### Calculated defect formation energy and density of states near the Fermi level for point defects in crystals that contain molybdenum

For 8 point defects in crystals that contain molybdenum, I calculated defect formation energy and density of states near the Fermi level with PBE in ABINIT, and the table collects them.

\begin{tabular}{lrrrr}
\hline
crystal & crystal structure & defect & defect formation energy (eV) & DOS within 0.4 eV of the Fermi level (states/eV per atom) \\
\hline
NbWMoSi6 & I4mm & Mo-on-W antisite, cell of 36 atoms & -0.43 & 0.23 \\
MoC & WC type & Mo vacancy, cell of 35 atoms & 5.49 & 0.32 \\
TaWMo2P4 & Cm & P vacancy (next to 3 Mo, 1 Ta and 2 W), cell of 23 atoms & 3.18 & 0.54 \\
AlMo3 & Pm-3n & Al vacancy, cell of 31 atoms & 3.69 & 0.48 \\
WMoSi4 & P4/mmm & Si-on-Mo antisite, cell of 24 atoms & 5.30 & 0.28 \\
Mo3PC2 & R32 & Mo vacancy, cell of 23 atoms & 4.00 & 0.40 \\
Al10WMo & P312 & W-on-Al antisite (site 5 of 5), cell of 36 atoms & 1.28 & 0.26 \\
AlCoMo2 & F-43m & Mo vacancy (next to 4 Co and 4 Mo), cell of 31 atoms & 1.96 & 1.00 \\
\hline
\end{tabular}

The highest defect formation energy in the table belongs to the Mo vacancy in MoC at 5.49 eV, and the lowest to the Mo-on-W antisite in NbWMoSi6 at −0.43 eV. There's no obvious connection between defect formation energy and density of states near the Fermi level in these numbers.

For these defects, the charge is neutral and the reference for exchanged atoms is the pure elements.